For 6 crystals of space group Amm2, the reflectance at 589 nm and formation energy have been calculated with rev-vdW-DF2, using VASP. The results are collected in the table below.

```
crystal  reflectance at 589 nm (%)  formation energy (eV/atom)
B2PN                          34.3                       −0.29
Ga2PN                         31.4                        0.03
Al2PN                         29.1                       −0.54
ScNbF8                         8.1                       −3.47
NbInF8                         7.6                       −2.88
NbAlF8                         5.5                       −3.27
```

On the whole, formation energy and reflectance at 589 nm move in the same direction across the table, although individual crystals depart from this. One departure from the trend concerns Ga2PN and B2PN. With a formation energy of 0.03 eV/atom, Ga2PN lies above B2PN at −0.29 eV/atom, but its reflectance at 589 nm, 31.4 %, is lower than that of B2PN, 34.3 %.